**Crystals of space group Pm-3m and their computed mean nearest-neighbour distance and bulk modulus**

For 7 crystals of space group Pm-3m I ran PBEsol+D3(BJ) calculations in GPAW 26.7.0. The table shows the resulting mean nearest-neighbour distance and bulk modulus.

```
crystal  mean nearest-neighbour distance (Å)  bulk modulus (GPa)
S                                      2.515              102.46
Se                                     2.754               89.41
Sn                                     2.988               61.33
Sb                                     3.011               71.29
Sr4TeS3                                3.042               51.32
Bi                                     3.176               59.93
Sr4Te3S                                3.192               42.66
```

The mean nearest-neighbour distance ranges from 2.515 Å for S up to 3.192 Å for Sr4Te3S. In general, the bulk modulus goes down as the mean nearest-neighbour distance goes up. Where the mean nearest-neighbour distance is larger, the bulk modulus tends to be lower. One case that doesn't fit is Sb compared with Sn. The mean nearest-neighbour distance of Sb is 3.011 Å and that of Sn is 2.988 Å, but the bulk modulus of Sb (71.29 GPa) is higher than the 61.33 GPa of Sn.